Volume per atom and band gap of crystals of space group C2/m that contain oxygen

I ran r2SCAN calculations in the unnamed plane-wave code for 9 crystals of space group C2/m that contain oxygen, and the table gives the resulting volume per atom and band gap. The mean atomic mass was derived from the formula rather than from the runs.

| crystal | volume per atom (Å³) | mean atomic mass (u) | band gap (eV) |
|---|---|---|---|
| W2S3O3 | 21.14 | 63.98 | 0.000 |
| InAgO | 19.57 | 79.56 | 0.000 |
| MoPb2O5 | 17.49 | 73.79 | 3.111 |
| LaCO | 17.30 | 55.64 | 3.390 |
| Sc2Sn2O7 | 14.38 | 39.94 | 3.537 |
| ZrHfO4 | 14.18 | 55.62 | 4.694 |
| HfSn3O8 | 12.23 | 55.22 | 2.710 |
| ZnGeO3 | 10.46 | 37.20 | 2.244 |
| NaCrO2 | 10.11 | 26.75 | 2.667 |

W2S3O3 had the largest volume per atom in the table (21.14 Å³), and NaCrO2 had the smallest volume per atom (10.11 Å³). There was a general tendency for a larger volume per atom to go with a higher mean atomic mass. This did not hold for W2S3O3 compared with InAgO. With a larger volume per atom of 21.14 Å³ against 19.57 Å³, W2S3O3 still had a lower mean atomic mass, 63.98 u against 79.56 u.